Table of band gap and effective electron mass for crystals of four elements

Values of band gap and effective electron mass for 6 crystals of four elements follow. They were calculated with LDA in FLEUR MaX-R8.1. Structures were relaxed beforehand with r2SCAN+D3(BJ). Unlike the other columns, the mean atomic mass is taken from the formula.

```
crystal     structure  band gap (eV)  electron mass (mₑ)  mean atomic mass (u)
GaInSeS        P6_3mc          0.665                0.11                 73.89
BiSbTeSe2         R3m          0.457                0.12                123.26
BaSrTl4O4        P2/m          1.312                0.26                110.65
WMoSe2S2        P-6m2          0.505                0.59                 83.64
La2SeCl2F2       R-3m          2.477                0.87                 66.53
Cs2CaH2Cl2     P4/mmm          3.449                1.10                 54.12
```

On the whole, the mean atomic mass is lower where the band gap is larger. The trend does not hold for BaSrTl4O4 and GaInSeS. BaSrTl4O4 has the larger band gap, 1.312 eV against 0.665 eV, but its mean atomic mass is higher, 110.65 u against 73.89 u. The band gap ranges from 0.457 eV for BiSbTeSe2 to 3.449 eV for Cs2CaH2Cl2. The band gaps here, from LDA, are likely smaller than measured values.